The table lists longitudinal speed of sound, minimum optical phonon frequency, Poisson's ratio and shear modulus for 17 crystals that contain cobalt, calculated with SevenNet-0 in SevenNet.

| crystal | structure | longitudinal speed of sound (km/s) | min. optical phonon at Γ (cm⁻¹) | Poisson's ratio | shear modulus (GPa) |
|---|---|---|---|---|---|
| ZrCoBC | P4/nmm | 6.931 | 95 | 0.364 | 68 |
| CoNiRuSi6 | I4mm | 5.790 | 58 | 0.457 | 14 |
| MgCo3O4 | Cm | 5.685 | 89 | 0.397 | 25 |
| Co3Ni3Ir | R3m | 5.600 | 48 | 0.366 | 73 |
| FeCoF4 | Cmmm | 5.495 | 61 | 0.388 | 23 |
| CoNiRu2Si4 | Cmmm | 5.439 | -43 | 0.419 | 31 |
| TaNbCo6 | P4/mmm | 5.349 | 98 | 0.374 | 62 |
| Co3NiCu2 | C2/m | 5.285 | 113 | 0.368 | 52 |
| Fe2CoNi | R-3m | 5.224 | 81 | 0.359 | 50 |
| MnCoAs4 | P2/m | 5.071 | 76 | 0.376 | 37 |
| Co2CuRu | Cm | 4.841 | 96 | 0.408 | 36 |
| HfTiTaCo9 | P4mm | 4.824 | 73 | 0.368 | 52 |
| Al3CoIr2 | C2/m | 4.646 | 70 | 0.428 | 30 |
| NbCo2Pt | P4/mmm | 4.628 | 60 | 0.378 | 52 |
| Co2PdPt | Pmmm | 4.608 | 65 | 0.350 | 63 |
| Co5Ir3 | Fmm2 | 4.573 | 73 | 0.399 | 52 |
| Al5CoCuPt2Ir | Pm | 4.123 | 44 | 0.449 | 16 |

No crystal here exceeds the shear modulus of Co3Ni3Ir, which is 73 GPa, and none falls below that of CoNiRuSi6, which is 14 GPa. Crystals with a higher Poisson's ratio mostly have a lower shear modulus. An exception appears with TaNbCo6 (Poisson's ratio 0.374, shear modulus 62 GPa) and Fe2CoNi (Poisson's ratio 0.359, shear modulus 50 GPa): the crystal with the higher Poisson's ratio, TaNbCo6, has the higher shear modulus. A quick reading aid for the table: negative entries are imaginary frequencies, and any such mode shows that the structure is not stable as given.